The table lists the lattice parameter c and volume per atom of 6 crystals of space group P2_1 that contain iridium, calculated with PBE in VASP.

```
crystal   c (Å)  volume per atom (Å³)
LaCrIr    6.527                 22.96
CdAgIrSn  5.542                 19.26
PdIrGe2   4.997                 15.47
Ir2SiGe   4.857                 14.25
CoIrSiGe  4.778                 13.07
CoIrSi2   4.625                 12.32
```

The lattice parameter c ranged from 4.625 Å for CoIrSi2 to 6.527 Å for LaCrIr. Sorted by lattice parameter c, the crystals stood in exactly the same order as sorted by volume per atom, with no exception. For the crystals that contain silicon, 3 in all, the mean lattice parameter c came to 4.753 Å. The others averaged 5.689 Å.